Table of density of states near the Fermi level, density and volume per atom for 7 crystals of three elements. The calculations were done in Quantum ESPRESSO 7.5 with rev-vdW-DF2. The mean atomic mass is not a calculated result. It follows directly from the formula.

<table>
<tr><th>crystal</th><th>structure</th><th>DOS within 0.2 eV of the Fermi level (states/eV per atom)</th><th>density (g/cm³)</th><th>mean atomic mass (u)</th><th>volume per atom (Å³)</th></tr>
<tr><td>Ge2Sb2O5</td><td>P-3m1</td><td>0.1</td><td>5.839</td><td>52</td><td>14.81</td></tr>
<tr><td>NiPb2N2</td><td>I4/mmm</td><td>0.7</td><td>9.541</td><td>100</td><td>17.44</td></tr>
<tr><td>Li2MgIn</td><td>Heusler</td><td>0.3</td><td>3.401</td><td>38</td><td>18.68</td></tr>
<tr><td>GeSn4C3</td><td>Pmm2</td><td>0.2</td><td>6.331</td><td>73</td><td>19.13</td></tr>
<tr><td>Ge2SeS3</td><td>P3m1</td><td>0.2</td><td>4.302</td><td>53</td><td>20.61</td></tr>
<tr><td>WSnSe4</td><td>P-6m2</td><td>0.3</td><td>7.416</td><td>103</td><td>23.08</td></tr>
<tr><td>TiWTe4</td><td>P-6m2</td><td>0.3</td><td>7.767</td><td>124</td><td>26.44</td></tr>
</table>

The volume per atom of TiWTe4 is largest in the table at 26.44 Å³, while that of Ge2Sb2O5 is smallest at 14.81 Å³. There is a general tendency for a higher mean atomic mass to come with a larger volume per atom. NiPb2N2 and Ge2SeS3 don't fit this. The mean atomic mass of NiPb2N2 is higher (100 u vs. 53 u), but its volume per atom of 17.44 Å³ is smaller than the 20.61 Å³ of Ge2SeS3. On average, the volume per atom is 18.18 Å³ for the 3 crystals that contain germanium and 21.41 Å³ for the others.